**Computed maximum zone-centre phonon frequency without LO shift, density of states near the Fermi level, Fermi velocity and minimum optical phonon frequency for crystals that contain gold**

The table covers 6 crystals that contain gold. Their maximum zone-centre phonon frequency without LO shift, density of states near the Fermi level, Fermi velocity and minimum optical phonon frequency were obtained from calculations with PBE in CP2K 2026.2.

| crystal | structure | max. phonon at Γ, no LO shift (cm⁻¹) | DOS within 0.2 eV of the Fermi level (states/eV per atom) | mean Fermi velocity (×10⁵ m/s) | min. optical phonon at Γ (cm⁻¹) |
|---|---|---|---|---|---|
| LiAu | NiAs type | 333.41 | 0.25 | 8.26 | 76 |
| AgAu | P4/mmm | 150.03 | 0.24 | 11.96 | 92 |
| AgAuO | half-Heusler | 85.03 | 0.97 | 1.41 | -270 |
| GaAuSi | half-Heusler | 193.47 | 0.35 | 10.30 | 82 |
| Al2Au | antifluorite | 257.85 | 0.31 | 10.80 | 223 |
| AlGaAu | half-Heusler | 222.70 | 0.30 | 11.08 | 157 |

Crystals with a higher Fermi velocity tend to have a lower density of states near the Fermi level. Al2Au has a higher Fermi velocity than LiAu, 10.80 ×10⁵ m/s against 8.26 ×10⁵ m/s, but a higher density of states near the Fermi level, 0.31 states/eV per atom against 0.25 states/eV per atom. This runs against the trend. The density of states near the Fermi level ranges from 0.24 states/eV per atom for AgAu to 0.97 states/eV per atom for AgAuO.

The table reports imaginary phonon frequencies as negative values. Any such value means that the structure is not stable in this form.